**Crystals of space group P4/mmm and their density of states near the Fermi level and Fermi velocity**

The density of states near the Fermi level and Fermi velocity given below for 10 crystals of space group P4/mmm were obtained from r2SCAN+rVV10 calculations performed with VASP. The structures employed here were taken from earlier relaxations performed with PBEsol. We note that the mean atomic mass follows from the composition and was not computed.

```
crystal  mean atomic mass (u)  DOS within 0.2 eV of the Fermi level (states/eV per atom)  mean Fermi velocity (×10⁵ m/s)
AlCo2Cu                    52                                                       0.81                           2.988
TaCo2Rh                   100                                                       0.66                           3.495
CoNiSi2                    43                                                       0.48                           4.298
Mn2CoPd                    69                                                       0.35                           4.885
Al2CoRu                    53                                                       0.44                           5.285
Al2NiRu                    53                                                       0.21                           6.702
MgNiH2                     21                                                       0.17                           8.107
NbW3                      161                                                       0.35                           8.254
TaNbC2                     74                                                       0.31                           9.084
NaBi                      116                                                       0.35                          11.207
```

Across the table, the Fermi velocity is highest for NaBi (11.207 ×10⁵ m/s) and lowest for AlCo2Cu (2.988 ×10⁵ m/s). In most cases, a crystal whose Fermi velocity is higher has a density of states near the Fermi level that is lower. NaBi and Al2NiRu provide a counterexample. The Fermi velocity of NaBi is higher (11.207 ×10⁵ m/s against 6.702 ×10⁵ m/s), but the density of states near the Fermi level of NaBi is higher (0.35 states/eV per atom against 0.21 states/eV per atom). Of the crystals listed, 5 contain cobalt. Their Fermi velocity averages 4.190 ×10⁵ m/s, whereas the remaining crystals average 8.671 ×10⁵ m/s.